# Table of elastic constant C11, elastic constant C12, Young's modulus and mean nearest-neighbour distance: crystals of space group Fd-3m

This table holds calculated elastic constant C11, elastic constant C12, Young's modulus and mean nearest-neighbour distance for 8 crystals of space group Fd-3m. The calculations were done in UPET 0.3.1 at the PET-MAD-S 1.6 level.

| crystal | C11 (GPa) | C12 (GPa) | Young's modulus (GPa) | mean nearest-neighbour distance (Å) |
|---|---|---|---|---|
| In3Te4 | 47 | 36.09 | 29 | 2.906 |
| Ga3Te4 | 52 | 42.67 | 36 | 2.736 |
| CsW2N6 | 110 | 88.83 | 52 | 2.158 |
| HfS2 | 77 | 32.68 | 76 | 2.549 |
| TiS2 | 85 | 35.46 | 82 | 2.427 |
| Al3S4 | 115 | 66.66 | 93 | 2.342 |
| GeO2 | 152 | 116.16 | 97 | 1.713 |
| CsW2S6 | 126 | 51.47 | 109 | 2.514 |

- The highest Young's modulus in the table belongs to CsW2S6, at 109 GPa. The lowest belongs to In3Te4, at 29 GPa.
- On the whole, a higher elastic constant C11 goes together with a higher Young's modulus in this table.
- Compare CsW2N6 with HfS2. The elastic constant C11 of CsW2N6 is higher (110 GPa against 77 GPa), while its Young's modulus is lower (52 GPa against 76 GPa), contrary to the tendency.